For 10 crystals that contain oxygen, the bulk modulus, Poisson's ratio and minimum optical phonon frequency given below were obtained from rigid-ion Morse calculations carried out in LAMMPS.

```
crystal	structure	bulk modulus (GPa)	Poisson's ratio	min. optical phonon at Γ (cm⁻¹)
Mg3Zn2O5	C2/m	176	0.2508	147.4
Mg4ScAlO7	P6_3/mmc	153	0.3563	33.1
GeSn3O8	Cmmm	229	0.2654	166.9
Mg2SiGeO6	C2/m	203	0.3417	140.6
Mg2ScAl3O8	R-3m	195	0.3221	191.0
Sr2ZrSnO6	Amm2	168	0.2574	81.1
SrTiO3	cubic perovskite	169	0.2605	169.3
SiGeO4	Cmmm	295	0.2819	189.1
TiSiO4	C222_1	8	-0.2822	19.1
ZnSiO3	Amm2	116	0.2937	52.5
```

The minimum optical phonon frequency ranges from 19.1 cm⁻¹ for TiSiO4 to 191.0 cm⁻¹ for Mg2ScAl3O8. Minimum optical phonon frequency and bulk modulus are positively correlated in this set: crystals whose minimum optical phonon frequency is higher mostly have a higher bulk modulus.

Compared with Mg2SiGeO6, SrTiO3 combines a higher minimum optical phonon frequency (169.3 cm⁻¹ versus 140.6 cm⁻¹) with a lower bulk modulus (169 GPa versus 203 GPa), contrary to the tendency stated above. The 3 crystals that contain germanium have a mean minimum optical phonon frequency of 165.5 cm⁻¹, compared with 99.1 cm⁻¹ for the others.